# Volume per atom, density and maximum atomic spin moment computed for a set of crystals that contain oxygen

Computed values of the volume per atom, density and maximum atomic spin moment are given for 10 crystals that contain oxygen. We used PBEsol within VASP. The mean atomic mass follows from the composition. It is not an output of the calculations.

| crystal | structure | volume per atom (Å³) | density (g/cm³) | max. spin moment of an atom (μB) | mean atomic mass (u) |
|---|---|---|---|---|---|
| Li2MnO2 | P-3m1 | 9.103 | 3.68 | 4.419 | 20 |
| LiMnO2 | P-1 | 9.010 | 4.33 | 3.423 | 23 |
| LiMn2O4 | spinel | 9.329 | 4.60 | 2.379 | 26 |
| MgCuO2 | R-3m | 9.338 | 5.33 | 0.597 | 30 |
| VO | P-62m | 9.483 | 5.86 | 0.860 | 33 |
| WMoP2O10 | P4mm | 11.440 | 5.20 | 0.958 | 36 |
| HfTi2NbO8 | P2 | 12.381 | 5.53 | 0.234 | 41 |
| Ti2TaRuO8 | Immm | 10.727 | 6.52 | 0.580 | 42 |
| La2V2O7 | Fd-3m | 12.297 | 6.04 | 1.010 | 45 |
| Sr2RhS2O2 | I4/mmm | 17.095 | 5.19 | 0.618 | 53 |

In most cases, the crystals with a higher density have a smaller maximum atomic spin moment. Compare La2V2O7 with MgCuO2. The density is higher for La2V2O7 (6.04 g/cm³ against 5.33 g/cm³). The maximum atomic spin moment is larger for La2V2O7 (1.010 μB against 0.597 μB). Li2MnO2 has the largest maximum atomic spin moment in the table, at 4.419 μB. HfTi2NbO8 has the smallest, at 0.234 μB.